Electron affinity and band gap of films with (10-10) faces

The following table holds calculated values. It gives the electron affinity and band gap for 12 films with (10-10) faces. The calculations used PBE in Quantum ESPRESSO 7.5.

| crystal | crystal structure | film | electron affinity (eV) | band gap (eV) |
|---|---|---|---|---|
| AlN(10-10) | P6_3/mmc | 11.5 Å | 2.90 | 1.8 |
| Sc2InN3(10-10) | – | 11 Å, N at the surface | 3.42 | 0.3 |
| Si(10-10) | R-3 | 3.4 Å, H-capped | 2.79 | 2.7 |
| HfTiC2(10-10) | R-3m | 3.7 Å | 3.42 | 0.4 |
| Cd3Te2S(10-10) | – | 12 Å, S at the surface | 4.58 | 0.9 |
| ScGa3N4(10-10) | – | 11 Å, Sc at the surface | 2.22 | 1.3 |
| In2SbAs(10-10) | – | 8 Å, Sb at the surface | 3.98 | 0.3 |
| CsTlI2(10-10) | P-3m1 | 4.5 Å | 2.63 | 2.8 |
| MgTe(10-10) | wurtzite | 4.0 Å | 2.96 | 2.9 |
| HgTe(10-10) | P3_121 | 5.5 Å | 4.13 | 0.2 |
| ScAlN2(10-10) | R-3m | 4.4 Å | 3.30 | 0.2 |
| Rb2SnF6(10-10) | P-3m1 | 5.4 Å | 1.84 | 5.3 |

The table shows a tendency. The electron affinity mostly falls as the band gap grows. Cd3Te2S(10-10) and ScAlN2(10-10) form an exception. Cd3Te2S(10-10) has the larger band gap of the two, with 0.9 eV against 0.2 eV. Its electron affinity, however, is larger, with 4.58 eV against 3.30 eV. Among these crystals, the electron affinity is largest for Cd3Te2S(10-10) (4.58 eV). It is smallest for Rb2SnF6(10-10) (1.84 eV).